## Crystals of space group R3m that contain nitrogen: Fermi velocities

In VASP, with SCAN, the Fermi velocities were calculated for 10 crystals of space group R3m that contain nitrogen, and the table reports the results. Before these calculations, all structures were relaxed with PBEsol. The mean atomic mass is not a calculated result but follows from the formula. Whether every one of these crystals can actually be made is not something these calculations can show. Some of them exist only on paper.

\begin{tabular}{lrr}
\hline
crystal & mean Fermi velocity (×10⁵ m/s) & mean atomic mass (u) \\
\hline
ZrHfCN & 9.0 & 73.9 \\
ZrTaCN & 7.9 & 74.5 \\
TiTaCN & 7.0 & 63.7 \\
TiWCN & 6.8 & 64.4 \\
TiNbCN & 6.7 & 41.7 \\
TaCrCN & 6.1 & 64.7 \\
TaVCN & 4.8 & 64.5 \\
TiVCN & 4.5 & 31.2 \\
TiCrCN & 4.0 & 31.5 \\
NaTiBrN & 2.5 & 41.2 \\
\hline
\end{tabular}

The Fermi velocity and the mean atomic mass tend to rise together: crystals with a higher Fermi velocity mostly show a higher mean atomic mass. With a Fermi velocity of 7.0 ×10⁵ m/s, TiTaCN exceeds TaCrCN (6.1 ×10⁵ m/s) in this respect, yet the mean atomic mass of TiTaCN, 63.7 u, is lower than that of TaCrCN, 64.7 u. At 9.0 ×10⁵ m/s, the Fermi velocity of ZrHfCN is the highest in the set. That of NaTiBrN, 2.5 ×10⁵ m/s, is the lowest.